For 16 films with (11-20) faces, the ionisation energy and minimum direct gap were calculated with PBEsol in SIESTA and are given in the table. Prior to these calculations, the structures had been relaxed with PBE.

| crystal | crystal structure | film | ionisation energy (eV) | minimum direct gap (eV) |
|---|---|---|---|---|
| BN(11-20) | wurtzite | 6.4 Å | 6.5 | 3.9 |
| CsMgCl3(11-20) | P6_3/mmc | 14.9 Å | 6.5 | 4.9 |
| MgScGaO4(11-20) | R3m | 5.0 Å | 5.6 | 3.1 |
| BeGeAs2(11-20) | R3m | 3.9 Å | 5.4 | 1.4 |
| Ga2PN(11-20) | P3m1 | 5.3 Å | 5.4 | 1.2 |
| BeTe(11-20) | wurtzite | 16.0 Å | 5.4 | 2.4 |
| ScZnInO4(11-20) | R3m | 8.6 Å | 5.3 | 1.8 |
| MgZnO2(11-20) | P3m1 | 4.9 Å | 5.3 | 2.2 |
| Ga3AlAs4(11-20) | P3m1 | 10.1 Å | 5.1 | 1.3 |
| Ga5SbAs4(11-20) | R3m | 4.1 Å | 5.1 | 1.7 |
| ZnSiN2(11-20) | P3m1 | 13.8 Å | 5.0 | 0.9 |
| GeSn2Te2Se(11-20) | P3m1 | 4.3 Å | 4.8 | 1.1 |
| GaInSbP(11-20) | R3m | 8.6 Å | 4.7 | 0.9 |
| AlIn2Sb2As(11-20) | P3m1 | 9.0 Å | 4.7 | 1.0 |
| SiGe3(11-20) | R3m | 10.0 Å, H-capped | 4.4 | 1.1 |
| YAl2InN4(11-20) | P3m1 | 8.5 Å | 4.3 | 1.4 |

The ionisation energy mostly increases along with the minimum direct gap. An exception is YAl2InN4(11-20): its minimum direct gap is larger than that of ZnSiN2(11-20) (1.4 eV against 0.9 eV), yet its ionisation energy is lower (4.3 eV against 5.0 eV).